Results for films that contain gallium: ionisation energy, band gap and mean nearest-neighbour distance

Calculations with PBE in GPAW 26.7.0 gave the ionisation energy, band gap and mean nearest-neighbour distance of the 7 films that contain gallium listed here.

| crystal | crystal structure | film | ionisation energy (eV) | band gap (eV) | mean nearest-neighbour distance (Å) |
|---|---|---|---|---|---|
| Ga2InAs3(100) | I-4m2 | 4.2 Å | 5.09 | 1.166 | 2.4777 |
| Ga3Sb2As(100) | Imm2 | 4.3 Å | 4.97 | 1.093 | 2.5226 |
| Ga5InAs6(010) | Cm | 12.4 Å | 4.93 | 0.796 | 2.4976 |
| AlGa2SbAs2(11-20) | P3m1 | 10.4 Å | 4.88 | 0.751 | 2.5114 |
| Al3Ga3Bi2SbAs3(010) | Cm | 6.4 Å | 4.77 | 0.180 | 2.5513 |
| GaSb(10-10) | wurtzite | 15.2 Å | 4.47 | 0.431 | 2.6643 |
| TaGaC2(11-20) | R3m | 6.9 Å | 4.22 | 0.630 | 1.9971 |

At 1.166 eV, Ga2InAs3(100) showed the largest band gap of the table. Al3Ga3Bi2SbAs3(010) showed the smallest band gap, at 0.180 eV. As a tendency, the ionisation energy was higher for crystals with a larger band gap. One exception was TaGaC2(11-20): its band gap was larger than that of Al3Ga3Bi2SbAs3(010) (0.630 eV against 0.180 eV), yet its ionisation energy was lower (4.22 eV against 4.77 eV).